# Calculated densities of states near the Fermi level for crystals that contain germanium

For 9 crystals that contain germanium we calculated the densities of states near the Fermi level with WC, using GPAW 26.7.0, and the results are collected in the following table. The geometries were not relaxed in this step, but earlier with PBEsol. Note for the mean atomic mass: it comes from the formula alone, not from the calculations.

```
crystal             DOS within 0.2 eV of the Fermi level (states/eV per atom)  mean atomic mass (u)
Si4GeC3 (Amm2)                                                          0.106                 27.63
ZnGeO2 (P4/nmm)                                                         0.150                 42.50
Si3Ge3C2 (P3m1)                                                         0.283                 40.77
Ni3PtSi3Ge (Pm)                                                         0.286                 66.01
Ni6SiGe2 (P-62m)                                                        0.316                 58.39
GeTeSe4 (Cmmm)                                                          0.673                 86.02
Co3Mo3Si2GeSn (Pm)                                                      0.868                 71.22
Co4SiGe (P-6m2)                                                         0.950                 56.07
Nb3Ge (Pm-3n)                                                           1.340                 87.84
```

Nb3Ge has the highest density of states near the Fermi level here, 1.340 states/eV per atom, while Si4GeC3 has the lowest density of states near the Fermi level, 0.106 states/eV per atom. As a rule of thumb for this table, the density of states near the Fermi level is higher in crystals whose mean atomic mass is higher. The tendency does not hold everywhere. Compare Ni3PtSi3Ge and Co4SiGe: the mean atomic mass is 66.01 u for Ni3PtSi3Ge and 56.07 u for Co4SiGe, while the density of states near the Fermi level is 0.286 states/eV per atom for Ni3PtSi3Ge and 0.950 states/eV per atom for Co4SiGe, so the density of states near the Fermi level of Ni3PtSi3Ge is lower.